This table brings together 7 crystals that contain iridium and their density of states near the Fermi level and Fermi velocity. The numbers come from PW91 calculations run in SIESTA. The atomic positions and cell shapes were relaxed in advance, using PBEsol. Keep in mind that the mean atomic mass column is taken from the formula, not from the calculations.

| crystal | DOS within 0.2 eV of the Fermi level (states/eV per atom) | mean Fermi velocity (×10⁵ m/s) | mean atomic mass (u) |
|---|---|---|---|
| CoIr2 (CdI2 type) | 1.07 | 4.632 | 148 |
| IrRu (WC type) | 0.87 | 5.593 | 147 |
| IrMo (R-3m) | 0.80 | 6.394 | 144 |
| IrMo (WC type) | 0.77 | 5.868 | 144 |
| CuIr (CsCl type) | 1.75 | 3.122 | 128 |
| CuIr (R-3m) | 1.10 | 3.871 | 128 |
| TiCoIr2 (P4mm) | 1.07 | 2.363 | 123 |

A higher Fermi velocity mostly goes with a lower density of states near the Fermi level in this table, although the trend is not strict. Not every crystal fits, though. CuIr (R-3m) has a higher Fermi velocity than TiCoIr2 (3.871 ×10⁵ m/s against 2.363 ×10⁵ m/s), yet a higher density of states near the Fermi level (1.10 states/eV per atom against 1.07 states/eV per atom). No crystal here goes above the Fermi velocity of IrMo (R-3m), which is 6.394 ×10⁵ m/s, or below that of TiCoIr2, which is 2.363 ×10⁵ m/s.